We calculate the Fermi velocity and density of states near the Fermi level of 16 elemental crystals with RPBE in PySCF 2.15.1, and the table below gives the results. A relaxation with PBEsol provides the crystal structures for these calculations.

```
crystal        mean Fermi velocity (×10⁵ m/s)  DOS within 0.2 eV of the Fermi level (states/eV per atom)
Ag (P6_3/mmc)                            13.8                                                        0.3
Ag (hcp)                                 13.7                                                        0.3
Sn (I4_1/amd)                            13.1                                                        0.5
Cu (P6_3/mmc)                             9.8                                                        0.3
Mo (bcc)                                  8.2                                                        0.6
Ta (bcc)                                  6.1                                                        1.3
Ta (fcc)                                  5.8                                                        1.2
Cr (bcc)                                  5.8                                                        0.7
Nb (bcc)                                  5.8                                                        1.5
Ta (P6/mmm)                               4.5                                                        1.1
Pt (fcc)                                  4.3                                                        1.8
Co (fcc)                                  4.0                                                        1.1
Y (fcc)                                   3.7                                                        1.5
Ni (bcc)                                  2.9                                                        1.5
Pd (fcc)                                  2.9                                                        2.1
Pr (fcc)                                  1.2                                                        6.7
```

We see Fermi velocity and density of states near the Fermi level move in opposite directions in most rows: a crystal with a higher Fermi velocity usually has a lower density of states near the Fermi level. Nb and Co go against this tendency. The Fermi velocity of Nb is higher (5.8 ×10⁵ m/s against 4.0 ×10⁵ m/s), yet its density of states near the Fermi level is higher (1.5 states/eV per atom against 1.1 states/eV per atom). The Fermi velocity is highest for Ag (P6_3/mmc), at 13.8 ×10⁵ m/s, and lowest for Pr, at 1.2 ×10⁵ m/s.